This page gathers minimum direct gaps for 14 crystals of three elements. None of these numbers are measured. They come from GLLB-SC calculations run in GPAW. The geometries come from an earlier relaxation with r2SCAN. Unlike the other columns, the mean atomic mass is taken from the formula and not from the calculations.

```
crystal                    mean atomic mass (u)  minimum direct gap (eV)
YScO3 (P2_1/m)                               36                    7.419
NbRhO4 (I4_1md)                              43                    2.078
CoAsS (P2_13)                                55                    1.554
Ta3NbO10 (Cm)                                57                    4.138
MgCd2S3 (Cmc2_1)                             58                    3.413
AgReO4 (I4_1/a)                              60                    3.873
BaZrS3 (cubic perovskite)                    65                    1.920
TaAgO3 (Fd-3m)                               67                    3.152
Ba2PbO4 (I4/mmm)                             78                    3.305
CsTlF3 (Fm-3m)                               79                    3.856
Zn2TeSe (R3m)                                84                    1.120
CdHgS2 (Pmn2_1)                              94                    1.065
Cd3TeSe2 (P3m1)                             104                    0.657
Rb2SnI6 (Fm-3m)                             117                    0.730
```

If you compare pairs of crystals, the one with the higher mean atomic mass mostly has the smaller minimum direct gap. The tendency does not hold for CsTlF3 and CoAsS. The mean atomic mass of CsTlF3 is 79 u and that of CoAsS is 55 u, but the minimum direct gap of CsTlF3 (3.856 eV) is larger than that of CoAsS (1.554 eV). The largest minimum direct gap in the table belongs to YScO3 (7.419 eV). The smallest minimum direct gap belongs to Cd3TeSe2 (0.657 eV). The 6 crystals that contain oxygen have a mean minimum direct gap of 3.994 eV. For the others the mean is 1.789 eV.